We consider 7 single layers. Their net spin moment per atom and mean nearest-neighbour distance were calculated with VASP at the PBE level and are listed below.

```
crystal     net moment per atom (μB)  mean nearest-neighbour distance (Å)
CrRe2MoO12                     0.061                               1.7836
CoMoSe2S2                      0.164                               2.3482
ZrVSe4                         0.186                               2.5747
CrFeBr6                        0.264                               2.5140
VBrN                           0.333                               2.1731
Cd2FeCoBr8                     0.583                               2.6546
MnInBiTe4                      0.710                               2.9412
```

MnInBiTe4 shows the largest mean nearest-neighbour distance in the table (2.9412 Å), while the smallest belongs to CrRe2MoO12 (1.7836 Å). As the mean nearest-neighbour distance increases, the net spin moment per atom mostly increases too. An exception is ZrVSe4. Its mean nearest-neighbour distance of 2.5747 Å exceeds the 2.1731 Å of VBrN, but its net spin moment per atom, 0.186 μB, is smaller than that of VBrN, 0.333 μB.